## Maximum zone-centre phonon frequency without LO shift and band gap across crystals of space group C2/m that contain oxygen, computed values

The values in the table are computed ones: the maximum zone-centre phonon frequency without LO shift and band gap of 6 crystals of space group C2/m that contain oxygen, from PBEsol runs in VASP.

```
crystal      max. phonon at Γ, no LO shift (cm⁻¹)  band gap (eV)
Ga2O3                                       732.6            2.2
VInO4                                       966.9            2.9
Sc2Sn2O7                                    936.2            2.8
Na2AlCoO4                                   610.1            1.1
Ba2Bi2Se3O2                                 525.5            1.3
Ba2TaBiO6                                   761.2            2.4
```

Most crystals with a higher maximum zone-centre phonon frequency without LO shift also show a larger band gap, but this holds as a tendency rather than a rule. Compare Na2AlCoO4 with Ba2Bi2Se3O2. Although Na2AlCoO4 has a higher maximum zone-centre phonon frequency without LO shift (610.1 cm⁻¹ versus 525.5 cm⁻¹), its band gap is smaller (1.1 eV versus 1.3 eV). Bear in mind that these calculations say nothing about whether every crystal here can be made, and some are known only on paper.